# Crystals of space group R3: effective hole mass and density

I run PBE calculations in CP2K for 19 crystals of space group R3, and the table shows the resulting effective hole mass and density.

| crystal | hole mass (mₑ) | density (g/cm³) |
|---|---|---|
| Sc2AlN3 | 0.5 | 3.5 |
| Sn3PO4F3 | 3.3 | 4.0 |
| MgTi2GeO6 | 6.3 | 4.2 |
| ScAl2GaO6 | 1.7 | 4.4 |
| Al3GaO6 | 1.8 | 4.5 |
| Mg2TiSnO6 | 1.6 | 4.6 |
| ScAl2InO6 | 2.0 | 5.0 |
| ScAlGa2O6 | 1.9 | 5.0 |
| LaSc2FeO6 | 3.5 | 5.0 |
| BaZrFe2O6 | 2.3 | 5.7 |
| Mg2WGeO6 | 1.6 | 5.8 |
| LuAl3O6 | 2.4 | 6.0 |
| AlGa2InO6 | 1.7 | 6.0 |
| Y2ScBiO6 | 2.5 | 6.0 |
| LaScAlBiO6 | 2.5 | 6.2 |
| ScAlGaBiO6 | 1.8 | 6.5 |
| HfZn2SiO6 | 1.3 | 6.9 |
| ZnSiBi2O6 | 1.4 | 8.3 |
| AlGaBi2O6 | 1.6 | 8.3 |

I see no clear relation between the density and the effective hole mass in this table. The crystals that contain bismuth (5 of them) have a mean density of 7.1 g/cm³, the others one of 5.0 g/cm³.